For this exercise, the volume per atom and density of 7 crystals that contain oxygen were calculated with PET-MAD-S 1.6, using UPET, and collected in the table below. Only the mean atomic mass was independent of the calculations, being fixed by the formula of each crystal.

| crystal | structure | volume per atom (Å³) | density (g/cm³) | mean atomic mass (u) |
|---|---|---|---|---|
| Li6TeO6 | R-3 | 9.830 | 3.4 | 20.40 |
| ZnCdC2O6 | R-3 | 10.349 | 4.8 | 29.78 |
| RbWO3 | cubic perovskite | 12.525 | 8.4 | 63.46 |
| LiBiO3 | P2_1/c | 13.458 | 6.5 | 52.78 |
| NbSnPb2O6 | P4/mmm | 13.465 | 8.9 | 72.20 |
| MoO3 | Pna2_1 | 13.529 | 4.4 | 35.99 |
| Bi2O3 | P-3m1 | 15.322 | 10.1 | 93.19 |

At one end of the range stood Bi2O3, with a volume per atom of 15.322 Å³, the largest volume per atom in the table. At the other end stood Li6TeO6, with 9.830 Å³. On the whole, the mean atomic mass was higher where the volume per atom was larger. For MoO3 compared with RbWO3, the tendency was reversed. The volume per atom was 13.529 Å³ against 12.525 Å³, while the mean atomic mass was 35.99 u against 63.46 u, so MoO3 had the larger volume per atom and still the lower mean atomic mass.